We used FLEUR with LDA to calculate the net spin moment per atom and band gap of 8 crystals of space group R-3, and the table summarizes what came out. We took structures that had already been relaxed with r2SCAN. Unlike the other columns, the mean atomic mass comes straight from the chemical formula and was not calculated.

| crystal | net moment per atom (μB) | band gap (eV) | mean atomic mass (u) |
|---|---|---|---|
| NaSc2FeO6 | 0.3 | 0.80 | 26 |
| TiMnO3 | 1.0 | 0.69 | 30 |
| NaY2FeO6 | 0.3 | 0.70 | 35 |
| NaLa2FeO6 | 0.3 | 0.69 | 45 |
| La2AlRuO6 | 0.1 | 0.00 | 50 |
| TiFeBi2O6 | 0.4 | 0.00 | 62 |
| MnFeBi2O6 | 0.7 | 0.00 | 62 |
| AlRuBi2O6 | 0.1 | 0.00 | 64 |

Within this table, the net spin moment per atom and the mean atomic mass show no clear relation to each other.